**Minimum optical phonon frequency and elastic constant C13 of crystals of three elements**

Listed: 13 crystals of three elements, with their minimum optical phonon frequency and elastic constant C13 from PET-MAD-S 1.6 calculations in UPET.

| crystal | structure | min. optical phonon at Γ (cm⁻¹) | C13 (GPa) |
|---|---|---|---|
| ScGaN2 | P3m1 | 150 | 115.6 |
| AlCuRu2 | Heusler | 139 | 184.4 |
| MoSi3C4 | P3m1 | 119 | 104.2 |
| YIn2N3 | P-3m1 | 104 | 82.7 |
| Zr3HfN4 | P-6m2 | 102 | 111.0 |
| LaAl3Pd | I4mm | 88 | 64.2 |
| Pd5SiSn | R3m | 75 | 115.6 |
| Y2BiP3 | P-6m2 | 52 | 46.1 |
| In2TeS2 | I4/mmm | 44 | 54.6 |
| Ag2ICl | P3m1 | 12 | 25.2 |
| ZnPb3Te4 | R-3m | −37 | 31.7 |
| Li4AsF | R-3m | −220 | 30.3 |
| WMoO6 | P4/mmm | −340 | 45.6 |

The elastic constant C13 tends to be higher where the minimum optical phonon frequency is higher. This does not hold for YIn2N3 and Pd5SiSn. The minimum optical phonon frequency of YIn2N3, 104 cm⁻¹, exceeds the 75 cm⁻¹ of Pd5SiSn, but the elastic constant C13 of YIn2N3 is lower: 82.7 GPa against 115.6 GPa. Likewise, Ag2ICl has a higher minimum optical phonon frequency than WMoO6 (12 cm⁻¹ compared with −340 cm⁻¹), whereas its elastic constant C13 is lower (25.2 GPa compared with 45.6 GPa). Negative entries in the phonon table denote imaginary frequencies. Their presence shows that the structure is not stable in this form.